This section collects the change in volume per atom and distance to the site's neighbours of 9 point defects in crystals that contain ruthenium. Every value was obtained from PBEsol calculations carried out in GPAW.

| crystal | crystal structure | defect | change in volume (%) | mean distance to neighbours (Å) |
|---|---|---|---|---|
| PtRu2 | R32 | 25% Ni | -2.517 | 2.65 |
| Al6CoRhRu4 | P4mm | 16.7% Ga | 0.287 | 2.73 |
| Al2NiRu | P4/mmm | 25% Pd | 0.442 | 2.74 |
| Al2CoRu | I4/mmm | 25% Pt | 0.793 | 2.58 |
| Pt3Ru5 | P-6m2 | 16.7% Au | 0.955 | 2.81 |
| RuRe | P3m1 | 20% Pt | 1.170 | 2.75 |
| Al6Cu2Ru | Cmmm | 4.17% Pb | 1.768 | 2.63 |
| Al5Rh2Ru3 | C2/m | 10% Sn | 2.418 | 2.63 |
| Ga3Ru | P4_2/mnm | 8.33% Pb | 2.748 | 2.69 |

Here the distance to the site's neighbours varies without any evident dependence on the change in volume per atom. Of the crystals listed, Ga3Ru with 8.33% Pb has the largest change in volume per atom (2.748 %), while the smallest change in volume per atom belongs to PtRu2 with 25% Ni (-2.517 %).